**Computed elastic constant C44, density, minimum optical phonon frequency and elastic constant C33 for crystals of space group P6_3/mmc**

The table that follows reports the elastic constant C44, density, minimum optical phonon frequency and elastic constant C33 of 10 crystals of space group P6_3/mmc, each calculated with r2SCAN in the unnamed plane-wave code.

| crystal | C44 (GPa) | density (g/cm³) | min. optical phonon at Γ (cm⁻¹) | C33 (GPa) |
|---|---|---|---|---|
| C | 488 | 3.53 | 541.2 | 1352.34 |
| MnAl2Si | 92 | 4.20 | 162.0 | 264.46 |
| Sc2Ge | 57 | 4.61 | 121.0 | 152.71 |
| AlCuO2 | 42 | 5.14 | 76.7 | 599.31 |
| Zr2SnC | 96 | 7.19 | 68.3 | 254.78 |
| Ti2InGe | 79 | 6.06 | 67.9 | 148.09 |
| Zr2RuSi | 66 | 6.83 | 65.6 | 196.30 |
| Al2GeC | 37 | 4.39 | 61.2 | 331.74 |
| GaCuO2 | 33 | 6.30 | 52.9 | 516.30 |
| NaIn2 | 10 | 5.30 | 40.7 | 38.80 |

The highest elastic constant C44 in the table belongs to C (488 GPa), and the lowest belongs to NaIn2 (10 GPa). Crystals with a higher minimum optical phonon frequency tend to have a higher elastic constant C44 as well.

The trend does not hold for Sc2Ge and Zr2SnC. Although the minimum optical phonon frequency of Sc2Ge, 121.0 cm⁻¹, is higher than that of Zr2SnC, 68.3 cm⁻¹, its elastic constant C44 is lower, at 57 GPa against 96 GPa. The 3 crystals that contain carbon have a mean elastic constant C44 of 207 GPa, while the others average 54 GPa.